For 14 point defects in crystals that contain tin, the change in volume per atom and distance to the site's neighbours given below were obtained from r2SCAN+D3(BJ) calculations performed in VASP.

| crystal | crystal structure | defect | change in volume (%) | mean distance to neighbours (Å) |
|---|---|---|---|---|
| NbSnS4 | P-3m1 | Al-doped, cell of 24 atoms | -4.03 | 2.415 |
| TiSn2Se2S4 | P3m1 | 25% Al | -3.33 | 2.515 |
| ZnSnTe2 | R3m | Cu-doped, cell of 28 atoms | -2.10 | 2.508 |
| Sn3Se4S2 | P-3m1 | 25% P | -1.29 | 2.496 |
| TiSnS4 | P-3m1 | 25% As | -0.66 | 2.607 |
| Sn4TeSe4S3 | P3m1 | 11.1% As | -0.64 | 2.699 |
| Ge3Sn2 | Cm | 12.5% In | -0.55 | 2.738 |
| Sn4SeS7 | P3m1 | P-doped, cell of 36 atoms | -0.37 | 2.574 |
| Pt3SnSe6S2 | P3m1 | 4.17% Cl | 0.37 | 2.561 |
| HfSnSeS3 | P3m1 | Br-doped, cell of 24 atoms | 0.61 | 2.775 |
| Si3GeSnC3 | P3m1 | 16.7% N | 0.81 | 2.052 |
| ZrSnTe4 | P-3m1 | Bi-doped, cell of 24 atoms | 1.27 | 3.051 |
| ZrSnSeS3 | P3m1 | Sb-doped, cell of 24 atoms | 1.36 | 2.899 |
| Sn2TeS3 | P3m1 | Cl-doped, cell of 24 atoms | 1.52 | 2.787 |

- In most cases, the change in volume per atom is larger where the distance to the site's neighbours is larger.
- The tendency does not hold for TiSnS4 with 25% As relative to Si3GeSnC3 with 16.7% N: with 2.607 Å against 2.052 Å, TiSnS4 with 25% As has the larger distance to the site's neighbours, but its change in volume per atom of -0.66 % is smaller than that of Si3GeSnC3 with 16.7% N, 0.81 %.
- With 1.52 %, Cl-doped Sn2TeS3 shows the largest change in volume per atom of the crystals listed, whereas Al-doped NbSnS4 shows the smallest change in volume per atom, -4.03 %.